Crystals that contain silicon and their calculated effective hole mass and mean nearest-neighbour distance

In a series of VASP calculations with PBEsol, the effective hole mass and mean nearest-neighbour distance were determined for 11 crystals that contain silicon, and the table summarizes the outcome.

```
crystal         structure  hole mass (mₑ)  mean nearest-neighbour distance (Å)
In4SiSnO10           Amm2             2.8                                1.973
InSiCN               P3m1             0.5                                1.897
ZnCuAgSiS4            I-4             0.5                                2.232
Mg4TiSiO8            P3m1             2.9                                1.821
HfCdSi2O7              C2             2.1                                1.723
NaCa2LiSi2H2O8         P1             2.0                                1.610
HfTi2SiC4            P3m1             1.1                                1.978
HfTiSi2C4            P3m1             1.9                                1.947
Zn2MoSiO7              Cm             2.0                                1.754
SiPbS4                I-4             0.6                                2.192
Si11Ge               Pmm2             0.2                                2.356
```

The mean nearest-neighbour distance of Si11Ge, 2.356 Å, is the largest in the set, whereas that of NaCa2LiSi2H2O8, 1.610 Å, is the smallest. As a rule, though not without exceptions, the crystals with a larger effective hole mass are those with a smaller mean nearest-neighbour distance.

An exception to the trend appears when Mg4TiSiO8 is compared with NaCa2LiSi2H2O8. The effective hole mass of Mg4TiSiO8, 2.9 mₑ, is larger than that of NaCa2LiSi2H2O8, 2.0 mₑ, and still its mean nearest-neighbour distance is larger, 1.821 Å against 1.610 Å. The same kind of deviation also occurs for In4SiSnO10 relative to Zn2MoSiO7, where a larger effective hole mass (2.8 mₑ versus 2.0 mₑ) is accompanied by a mean nearest-neighbour distance that is larger (1.973 Å versus 1.754 Å).